Calculated density and mean nearest-neighbour distance for crystals of space group Imma that contain aluminium

We calculated density and mean nearest-neighbour distance for 10 crystals of space group Imma that contain aluminium. The method was MACE-MPA-0, and the program was MACE 0.3.16. The formula of each crystal fixes its mean atomic mass. The calculations play no part in it.

| crystal | mean atomic mass (u) | density (g/cm³) | mean nearest-neighbour distance (Å) |
|---|---|---|---|
| TbAl4 | 53.37 | 4.7 | 2.783 |
| ZrTaAl4 | 63.35 | 6.2 | 2.777 |
| TaAl4W | 78.79 | 8.4 | 2.684 |
| AlNiCu | 49.74 | 6.5 | 2.485 |
| Al2CdS2O2 | 37.50 | 4.3 | 2.157 |
| LaAlO3 | 42.78 | 6.4 | 2.031 |
| ZnAlInO4 | 38.74 | 5.6 | 1.995 |
| YAlO3 | 32.78 | 5.2 | 1.976 |
| LuAlO3 | 49.99 | 8.2 | 1.955 |
| ScAlO3 | 23.99 | 4.1 | 1.928 |

The mean nearest-neighbour distance and the mean atomic mass tend to rise together. Al2CdS2O2 and LuAlO3 go against the tendency. The mean nearest-neighbour distance is larger for Al2CdS2O2, at 2.157 Å against 1.955 Å. Its mean atomic mass is still lower, at 37.50 u against 49.99 u.

The mean nearest-neighbour distance increases steadily along ScAlO3 1.928 Å, YAlO3 1.976 Å, LaAlO3 2.031 Å. Only one element changes, going down its group. TbAl4 has the largest mean nearest-neighbour distance in the table, at 2.783 Å. ScAlO3 has the smallest, at 1.928 Å. The mean nearest-neighbour distance hardly separates LuAlO3 (1.955 Å) from ScAlO3 (1.928 Å). The mean atomic mass does, at 49.99 u and 23.99 u.